Computed shear modulus, volume per atom and formation energy of crystals that contain niobium

This table covers 15 crystals that contain niobium. For each crystal it gives shear modulus, volume per atom and formation energy, as calculated with PET-MAD-S 1.6 in UPET.

| crystal | shear modulus (GPa) | volume per atom (Å³) | formation energy (eV/atom) |
|---|---|---|---|
| Nb4W3Mo (Pm) | 63.43 | 16.94 | -0.0374 |
| NbWSiC (Pmm2) | 99.60 | 13.61 | -0.1178 |
| Ti3Nb3Ga2 (Pmm2) | 47.31 | 16.63 | -0.2899 |
| TaNbCu6Te8 (P-42m) | 19.22 | 26.46 | -0.3486 |
| ZrTiNb4Si12 (P2) | 129.92 | 14.69 | -0.5248 |
| Ta3NbAs4P4 (Cm) | 87.63 | 17.04 | -0.6306 |
| Nb2W2CN3 (P3m1) | 195.73 | 10.63 | -0.6776 |
| ZrNbC2 (P4/mmm) | 169.44 | 12.08 | -0.8546 |
| Nb4VC2N3 (P-6m2) | 178.24 | 10.74 | -0.9695 |
| TaNb3N4 (Cmmm) | 78.67 | 10.77 | -1.1048 |
| ZrNb3N4 (R-3m) | 86.91 | 11.13 | -1.3342 |
| TaNbN2 (Pc) | 222.79 | 10.84 | -1.3344 |
| HfNb3N4 (R-3m) | 89.67 | 11.01 | -1.3372 |
| Zr2Nb3N5 (R-3m) | 94.81 | 11.34 | -1.4627 |
| Hf2NbVN4 (P-6m2) | 183.12 | 10.54 | -1.5749 |

- Where the volume per atom is larger, the shear modulus is usually lower.
- One exception is ZrTiNb4Si12. Its volume per atom of 14.69 Å³ exceeds the 10.77 Å³ of TaNb3N4. Its shear modulus, 129.92 GPa, is nevertheless higher than the 78.67 GPa of TaNb3N4.
- The comparison of NbWSiC with ZrNb3N4 gives one more exception. The volume per atom is 13.61 Å³ for NbWSiC and 11.13 Å³ for ZrNb3N4, so NbWSiC has the larger value. The shear modulus is 99.60 GPa for NbWSiC and 86.91 GPa for ZrNb3N4, which makes it higher for NbWSiC.
- The shear modulus ranges from 19.22 GPa for TaNbCu6Te8 to 222.79 GPa for TaNbN2.